14 crystals of four elements, transverse speed of sound and minimum direct gap. All values calculated with r2SCAN+D3(BJ) in the unnamed plane-wave code.

\begin{tabular}{lrr}
\hline
crystal & transverse speed of sound (km/s) & minimum direct gap (eV) \\
\hline
Sr3LiTaO6 (R-3c) & 3.036 & 4.357 \\
Ba2TaAlO6 (Fm-3m) & 3.782 & 4.151 \\
Mg2TiSiO6 (R3) & 5.344 & 3.998 \\
Sr3LiNbO6 (R-3c) & 3.280 & 3.864 \\
Al3Ga2InN6 (P31m) & 4.613 & 2.676 \\
YScInN3 (P3m1) & 4.251 & 2.393 \\
Sc4AlGaN6 (C2/m) & 5.665 & 1.923 \\
YScAlN3 (P3m1) & 5.049 & 1.901 \\
AlInCu2O4 (P-3m1) & 2.970 & 1.859 \\
ScInCu2O4 (P-3m1) & 2.800 & 1.611 \\
ZrHf2Te2S4 (C2/m) & 1.835 & 1.071 \\
YSc2InN4 (I4/mmm) & 4.724 & 1.056 \\
YSc2AlN4 (I4/mmm) & 5.595 & 0.747 \\
ScGaAu2Se4 (P-3m1) & 1.467 & 0.428 \\
\hline
\end{tabular}

The data show no clear dependence of transverse speed of sound on minimum direct gap. For ZrHf2Te2S4 and YSc2InN4, minimum direct gap is almost the same (1.071 eV, 1.056 eV), while transverse speed of sound is clearly not (1.835 km/s, 4.724 km/s).

Not all of these crystals are known to be makeable. Calculations of this kind cannot show this, and some exist only on paper.